Below we give the mean nearest-neighbour distance and density for 17 crystals of space group P3m1, as calculated with PBEsol in VASP. The mean atomic mass does not come from the calculations but follows directly from the formula.

```
crystal,mean atomic mass (u),mean nearest-neighbour distance (Å),density (g/cm³)
Bi4P2Te5Se,134.6,2.9237,7.7
In4Ag3Au,122.5,2.8743,10.0
Al3CoIr4,113.6,2.5318,13.9
AgHgBrCl,106.0,2.6373,5.9
Mn4Hg2TeSe5,95.3,2.5615,5.9
Ge2Sn,88.0,2.5388,5.5
Zn3Hg3SeS5,86.4,2.3866,6.3
TiTa2AlC2,76.8,2.2578,9.9
Ti2CoCuSn2,75.9,2.5522,7.7
Co7Cu2Ag3,71.9,2.4869,9.7
Zn3Cd3TeS5,68.4,2.4193,4.9
Al3GaSb2As2,68.0,2.5208,4.3
Ti3Nb2W3N8,62.1,2.1489,10.3
GaAlAs2,61.6,2.4530,4.5
Ti3Mo3Si2C4,44.6,2.1877,6.4
ZrSi3SnC3,41.3,2.0174,4.8
AlB2P3,23.6,2.0503,2.8
```

A higher mean atomic mass mostly goes with a larger mean nearest-neighbour distance in this set. One exception is Zn3Hg3SeS5: its mean atomic mass is higher than that of Al3GaSb2As2 (86.4 u against 68.0 u), yet its mean nearest-neighbour distance is smaller (2.3866 Å against 2.5208 Å). The largest mean nearest-neighbour distance belongs to Bi4P2Te5Se (2.9237 Å) and the smallest mean nearest-neighbour distance to ZrSi3SnC3 (2.0174 Å).